Crystals that contain nickel: Debye temperature, maximum zone-centre phonon frequency without LO shift and maximum atomic spin moment

The table lists Debye temperature, maximum zone-centre phonon frequency without LO shift and maximum atomic spin moment for 8 crystals that contain nickel, calculated with PBEsol in VASP.

```
crystal             elastic Debye temperature (K)  max. phonon at Γ, no LO shift (cm⁻¹)  max. spin moment of an atom (μB)
In2CoNi (P4/mmm)                            320.9                                   197                              0.70
MnCoNiPd (Pmm2)                             428.1                                   258                              3.35
NiPd (WC type)                              351.1                                   262                              0.81
CoNiPt (P3m1)                               412.6                                   282                              1.82
GaNi3 (Cu3Au type)                          454.0                                   285                              0.26
Fe2Ni3Pt (P4/mmm)                           423.5                                   287                              2.64
MnNi3 (Cu3Au type)                          518.6                                   300                              3.06
TiNi4SiO8 (F-43m)                           562.9                                   759                              1.52
```

Of all entries, TiNi4SiO8 shows the highest Debye temperature (562.9 K) and In2CoNi the lowest (320.9 K). Maximum zone-centre phonon frequency without LO shift and Debye temperature tend to move together here. Crystals with a higher maximum zone-centre phonon frequency without LO shift mostly show a higher Debye temperature. CoNiPt and MnCoNiPd do not follow this tendency. CoNiPt has the higher maximum zone-centre phonon frequency without LO shift (282 cm⁻¹ against 258 cm⁻¹), but its Debye temperature is lower (412.6 K against 428.1 K). The mean Debye temperature is 387.2 K among the 3 crystals that contain cobalt and 462.0 K among the rest.